## Table of c-axis product of resistivity and mean free path, elastic constant C44, elastic constant C13 and c-axis Drude plasma energy for crystals of space group P4/mmm

This table holds c-axis product of resistivity and mean free path, elastic constant C44, elastic constant C13 and c-axis Drude plasma energy for 8 crystals of space group P4/mmm. The values come from PBE calculations run in VASP.

| crystal | c-axis product of resistivity and mean free path (×10⁻¹⁶ Ω m²) | C44 (GPa) | C13 (GPa) | c-axis Drude plasma energy (eV) |
|---|---|---|---|---|
| LaSnPb2 | 10.8 | 27.32 | 40 | 6.331 |
| FePt | 10.4 | 110.84 | 153 | 6.006 |
| FePd | 9.2 | 96.08 | 128 | 6.292 |
| CoPt | 7.2 | 130.44 | 157 | 6.355 |
| MnNi | 6.7 | 105.47 | 150 | 6.226 |
| NiAu | 6.6 | 92.22 | 159 | 5.772 |
| TaCo2Ru | 5.8 | 171.31 | 185 | 5.522 |
| PdIr | 4.9 | 145.24 | 200 | 7.263 |

The elastic constant C44 and the elastic constant C13 tend to rise together: a higher elastic constant C44 usually comes with a higher elastic constant C13. An exception appears with FePt (elastic constant C44 110.84 GPa, elastic constant C13 153 GPa) and NiAu (elastic constant C44 92.22 GPa, elastic constant C13 159 GPa): the crystal with the higher elastic constant C44, FePt, has the lower elastic constant C13. The elastic constant C44 ranges from 27.32 GPa for LaSnPb2 up to 171.31 GPa for TaCo2Ru.